### Density of states near the Fermi level and maximum shift of a host atom computed for molybdenum vacancies

We collect here the density of states near the Fermi level and maximum shift of a host atom of 18 molybdenum vacancies. Each value was computed with r2SCAN using VASP.

```json
[
  {"crystal": "WMoSi4", "crystal structure": "Cmmm", "defect": "Mo vacancy, cell of 35 atoms", "DOS within 0.4 eV of the Fermi level (states/eV per atom)": 0.12, "max. shift of a host atom (Å)": 0.07},
  {"crystal": "Al5CuWMo", "crystal structure": "P4/mmm", "defect": "Mo vacancy, cell of 31 atoms", "DOS within 0.4 eV of the Fermi level (states/eV per atom)": 0.21, "max. shift of a host atom (Å)": 0.14},
  {"crystal": "Al5Mo", "crystal structure": "P6_322", "defect": "Mo vacancy, cell of 47 atoms", "DOS within 0.4 eV of the Fermi level (states/eV per atom)": 0.22, "max. shift of a host atom (Å)": 0.05},
  {"crystal": "Pt2MoSi3", "crystal structure": "Pmc2_1", "defect": "Mo vacancy, cell of 23 atoms", "DOS within 0.4 eV of the Fermi level (states/eV per atom)": 0.23, "max. shift of a host atom (Å)": 0.15},
  {"crystal": "TaWMo2P4", "crystal structure": "Amm2", "defect": "Mo vacancy (site 1 of 2), cell of 23 atoms", "DOS within 0.4 eV of the Fermi level (states/eV per atom)": 0.33, "max. shift of a host atom (Å)": 0.07},
  {"crystal": "TiMoSi4", "crystal structure": "P2/c", "defect": "Mo vacancy, cell of 23 atoms", "DOS within 0.4 eV of the Fermi level (states/eV per atom)": 0.33, "max. shift of a host atom (Å)": 0.17},
  {"crystal": "BaMoO3", "crystal structure": "cubic perovskite", "defect": "Mo vacancy, cell of 34 atoms", "DOS within 0.4 eV of the Fermi level (states/eV per atom)": 0.35, "max. shift of a host atom (Å)": 0.22},
  {"crystal": "HfMoN2", "crystal structure": "P-6m2", "defect": "Mo vacancy, cell of 31 atoms", "DOS within 0.4 eV of the Fermi level (states/eV per atom)": 0.43, "max. shift of a host atom (Å)": 0.33},
  {"crystal": "MoAs", "crystal structure": "P6_3/mmc", "defect": "Mo vacancy (site 2 of 2), cell of 31 atoms", "DOS within 0.4 eV of the Fermi level (states/eV per atom)": 0.46, "max. shift of a host atom (Å)": 0.08},
  {"crystal": "NbMoC2", "crystal structure": "Pmm2", "defect": "Mo vacancy, cell of 31 atoms", "DOS within 0.4 eV of the Fermi level (states/eV per atom)": 0.47, "max. shift of a host atom (Å)": 0.21},
  {"crystal": "TaW6Mo", "crystal structure": "R-3m", "defect": "Mo vacancy, cell of 31 atoms", "DOS within 0.4 eV of the Fermi level (states/eV per atom)": 0.47, "max. shift of a host atom (Å)": 0.04},
  {"crystal": "W7Mo", "crystal structure": "P-4m2", "defect": "Mo vacancy, cell of 31 atoms", "DOS within 0.4 eV of the Fermi level (states/eV per atom)": 0.48, "max. shift of a host atom (Å)": 0.10},
  {"crystal": "TiMoN2", "crystal structure": "P6_3/mmc", "defect": "Mo vacancy, cell of 31 atoms", "DOS within 0.4 eV of the Fermi level (states/eV per atom)": 0.49, "max. shift of a host atom (Å)": 0.28},
  {"crystal": "MoSiC2", "crystal structure": "P-4m2", "defect": "Mo vacancy, cell of 31 atoms", "DOS within 0.4 eV of the Fermi level (states/eV per atom)": 0.52, "max. shift of a host atom (Å)": 0.16},
  {"crystal": "Mo5As4", "crystal structure": "I4/m", "defect": "Mo vacancy (12-fold site), cell of 26 atoms", "DOS within 0.4 eV of the Fermi level (states/eV per atom)": 0.54, "max. shift of a host atom (Å)": 0.13},
  {"crystal": "CoMo15", "crystal structure": "Pm-3m", "defect": "Mo vacancy (site 2 of 4), cell of 31 atoms", "DOS within 0.4 eV of the Fermi level (states/eV per atom)": 0.74, "max. shift of a host atom (Å)": 0.03},
  {"crystal": "TaMo", "crystal structure": "R-3m", "defect": "Mo vacancy (next to 6 Mo and 2 Ta), cell of 31 atoms", "DOS within 0.4 eV of the Fermi level (states/eV per atom)": 0.82, "max. shift of a host atom (Å)": 0.09},
  {"crystal": "OsMo3", "crystal structure": "Pm-3n", "defect": "Mo vacancy, cell of 31 atoms", "DOS within 0.4 eV of the Fermi level (states/eV per atom)": 0.90, "max. shift of a host atom (Å)": 0.14}
]
```

- Across the table, the maximum shift of a host atom is largest for the Mo vacancy in HfMoN2 and smallest for the Mo vacancy in CoMo15. The two values are 0.33 Å and 0.03 Å.
- No systematic trend links the maximum shift of a host atom to the density of states near the Fermi level in this set.
- A mean maximum shift of a host atom of 0.07 Å is found for the 3 crystals that contain tantalum. The other crystals give a mean of 0.15 Å.